Listed below are the density of states near the Fermi level, surface energy and work function of 11 films that contain aluminium. All values are calculated, with PBEsol as the method and VASP as the program.

<table>
<tr><th>crystal</th><th>crystal structure</th><th>film</th><th>DOS within 0.2 eV of the Fermi level (states/eV per atom)</th><th>surface energy (J/m²)</th><th>work function (eV)</th></tr>
<tr><td>AlMo3(010)</td><td>Immm</td><td>8.8 Å</td><td>0.86</td><td>2.7</td><td>4.83</td></tr>
<tr><td>NbAl3(100)</td><td>I4/mmm</td><td>5.8 Å</td><td>0.68</td><td>2.2</td><td>4.46</td></tr>
<tr><td>TaNbAl6(010)</td><td>C2/m</td><td>7.7 Å</td><td>0.58</td><td>2.2</td><td>4.40</td></tr>
<tr><td>Nb3Al8(100)</td><td>C2/m</td><td>4.6 Å</td><td>0.50</td><td>2.0</td><td>4.06</td></tr>
<tr><td>Zn2Al3(001)</td><td>Immm</td><td>7.1 Å</td><td>0.49</td><td>1.1</td><td>4.09</td></tr>
<tr><td>Al3Ni(11-20)</td><td>R-3m</td><td>5.6 Å</td><td>0.47</td><td>1.4</td><td>4.33</td></tr>
<tr><td>Al5Ga(100)</td><td>C2/m</td><td>6.0 Å</td><td>0.42</td><td>1.1</td><td>4.47</td></tr>
<tr><td>AlCuAg(010)</td><td>Imm2</td><td>4.8 Å</td><td>0.40</td><td>1.5</td><td>4.30</td></tr>
<tr><td>Al4Ag3(100)</td><td>C2/m</td><td>5.7 Å</td><td>0.38</td><td>1.1</td><td>4.22</td></tr>
<tr><td>ZnAl2(10-10)</td><td>CdI2 type</td><td>14.5 Å</td><td>0.33</td><td>1.0</td><td>4.24</td></tr>
<tr><td>YAl2Ge2(11-20)</td><td>P-3m1</td><td>6.4 Å</td><td>0.32</td><td>1.1</td><td>3.99</td></tr>
</table>

On the whole, density of states near the Fermi level and surface energy move in the same direction across the table, although individual crystals depart from this. Zn2Al3(001) and AlCuAg(010) form an exception: the higher density of states near the Fermi level belongs to Zn2Al3(001) (0.49 states/eV per atom, compared with 0.40 states/eV per atom), whereas its surface energy (1.1 J/m²) is lower than that of AlCuAg(010) (1.5 J/m²). At the upper end of the range, AlMo3(010) reaches a surface energy of 2.7 J/m². At the lower end stands ZnAl2(10-10), with 1.0 J/m².